## Crystals of space group Pmm2: volume per atom and Fermi velocity

We calculated the volume per atom and Fermi velocity of 17 crystals of space group Pmm2. The method was PBEsol, and the program was VASP. The column for mean atomic mass needs no calculation. The formula of each crystal determines it.

\begin{tabular}{lrrr}
\hline
crystal & volume per atom (Å³) & mean Fermi velocity (×10⁵ m/s) & mean atomic mass (u) \\
\hline
ZnHg2Pd & 17.527 & 8.5 & 143 \\
AuPd3 & 15.198 & 2.1 & 129 \\
PdPtTeSe & 23.774 & 3.9 & 127 \\
ScZrHf2 & 22.020 & 2.7 & 123 \\
In3Sb & 26.142 & 8.7 & 117 \\
PdPtTeS & 22.062 & 3.2 & 115 \\
CuRuWMo & 13.986 & 3.9 & 111 \\
YZrTaV & 20.132 & 3.0 & 103 \\
PdIrSi2 & 13.650 & 5.6 & 89 \\
Cu2AgRh & 13.448 & 3.7 & 84 \\
ZrMoSnC & 18.710 & 3.0 & 79 \\
TaVSi2 & 14.278 & 4.3 & 72 \\
FeCo2Pd & 11.771 & 2.6 & 70 \\
CaSe3 & 25.365 & 13.3 & 69 \\
CrWN2 & 9.058 & 3.4 & 66 \\
TiGeSnC & 18.926 & 3.8 & 63 \\
Ni2SiGe & 12.069 & 5.9 & 55 \\
\hline
\end{tabular}

Fermi velocity and volume per atom show no clear relation in this table. Of all crystals listed, CaSe3 has the highest Fermi velocity (13.3 ×10⁵ m/s). AuPd3 has the lowest Fermi velocity (2.1 ×10⁵ m/s).